Calculated minimum optical phonon frequency, elastic constant C12 and maximum zone-centre phonon frequency without LO shift of crystals of three elements

Below are 10 crystals of three elements with their minimum optical phonon frequency, elastic constant C12 and maximum zone-centre phonon frequency without LO shift. All values were calculated with PBEsol+D3(BJ) in SIESTA.

| crystal | structure | min. optical phonon at Γ (cm⁻¹) | C12 (GPa) | max. phonon at Γ, no LO shift (cm⁻¹) |
|---|---|---|---|---|
| Cs4SeS4 | P-43m | 27 | 11.85 | 288 |
| GaInSe2 | R3m | 45 | 25.83 | 276 |
| Al2SbAs | R3m | 53 | 41.46 | 372 |
| RbLaF4 | R-3m | 64 | 44.20 | 432 |
| LiCuS | half-Heusler | 210 | 56.65 | 428 |
| Zn2PBr | P3m1 | 61 | 57.03 | 373 |
| LaAgF4 | R-3m | 46 | 64.98 | 410 |
| In3BP4 | P-43m | 66 | 66.61 | 580 |
| CdSnO3 | R32 | 95 | 157.77 | 620 |
| LuAl3O6 | R3 | 149 | 163.91 | 755 |

Of all the crystals here, LuAl3O6 has the highest elastic constant C12 (163.91 GPa) and Cs4SeS4 the lowest (11.85 GPa). Broadly, the higher the maximum zone-centre phonon frequency without LO shift, the higher the elastic constant C12, though the rule is not strict. RbLaF4 has a higher maximum zone-centre phonon frequency without LO shift than Zn2PBr (432 cm⁻¹ against 373 cm⁻¹), but its elastic constant C12, 44.20 GPa, is lower than that of Zn2PBr, 57.03 GPa.